Calculations with PET-MAD-S 1.6 in UPET 0.3.1 provided the shear modulus, Poisson's ratio and elastic constant C11 of the 14 crystals of space group P3m1 collected in the following table.

| crystal | shear modulus (GPa) | Poisson's ratio | C11 (GPa) |
|---|---|---|---|
| MgCdHgTe3 | 10 | 0.38 | 54.6 |
| YScIn2N4 | 39 | 0.35 | 204.4 |
| ZnCdHgSe3 | 18 | 0.34 | 76.0 |
| Mg2CdTe2Se | 15 | 0.34 | 63.0 |
| GaInBiP | 17 | 0.33 | 59.9 |
| ScIn5N6 | 53 | 0.33 | 219.3 |
| Y5GaN6 | 52 | 0.32 | 169.8 |
| MgZn2SeS2 | 27 | 0.31 | 108.5 |
| GaInAsP | 34 | 0.28 | 109.0 |
| Al2GaInSb4 | 26 | 0.27 | 87.1 |
| Al2BiAs | 29 | 0.27 | 93.5 |
| Al2GaAs3 | 40 | 0.25 | 128.0 |
| ZrHfVN3 | 138 | 0.25 | 394.2 |
| Ga3As2P | 43 | 0.24 | 132.7 |

The elastic constant C11 ranges from 54.6 GPa for MgCdHgTe3 to 394.2 GPa for ZrHfVN3. In general, the shear modulus tends to be higher where the elastic constant C11 is higher.

A counterexample is provided by YScIn2N4 and Ga3As2P. With an elastic constant C11 of 204.4 GPa, YScIn2N4 exceeds the 132.7 GPa of Ga3As2P in this respect, yet its shear modulus is lower: 39 GPa, as opposed to 43 GPa for Ga3As2P. Taken as a group, the 4 crystals that contain nitrogen reach a mean elastic constant C11 of 246.9 GPa. The mean for the rest of the table is 91.2 GPa.